Volume per atom and density of crystals that contain sodium

This table covers 10 crystals that contain sodium. The columns give volume per atom and density, calculated with PET-OMAD-S in UPET 0.3.1. The mean atomic mass comes from the formula, not from the calculations.

| crystal | structure | mean atomic mass (u) | volume per atom (Å³) | density (g/cm³) |
|---|---|---|---|---|
| K3NaMg4Sb4 | I4mm | 60.38 | 30.18 | 3.32 |
| BaNaAs | P-6m2 | 78.41 | 30.17 | 4.32 |
| K3Na5S4 | P-43m | 30.04 | 26.90 | 1.85 |
| NaBiS2 | I4_1/amd | 74.02 | 22.95 | 5.36 |
| Na2S | Pnma | 26.01 | 21.09 | 2.05 |
| NaLi5P2 | P3m1 | 14.95 | 15.86 | 1.57 |
| Na2TeO3 | Pma2 | 36.93 | 15.64 | 3.92 |
| Rb2NaTi2AgO6 | C2 | 41.13 | 15.01 | 4.55 |
| Na4TiP2O9 | Cmme | 21.61 | 13.05 | 2.75 |
| NaAlO2 | P6_3/mmc | 20.49 | 11.24 | 3.03 |

The density is highest for NaBiS2 (5.36 g/cm³) and lowest for NaLi5P2 (1.57 g/cm³). A higher density mostly goes with a higher mean atomic mass. NaAlO2 and K3Na5S4 break the trend. The density is higher for NaAlO2 (3.03 g/cm³) than for K3Na5S4 (1.85 g/cm³). The mean atomic mass is lower for NaAlO2 (20.49 u) than for K3Na5S4 (30.04 u). K3Na5S4 is less dense than NaAlO2 although its atoms are heavier. They take up more room (26.90 Å³ per atom against 11.24 Å³). That is the whole reason, since density is mean atomic mass over volume per atom.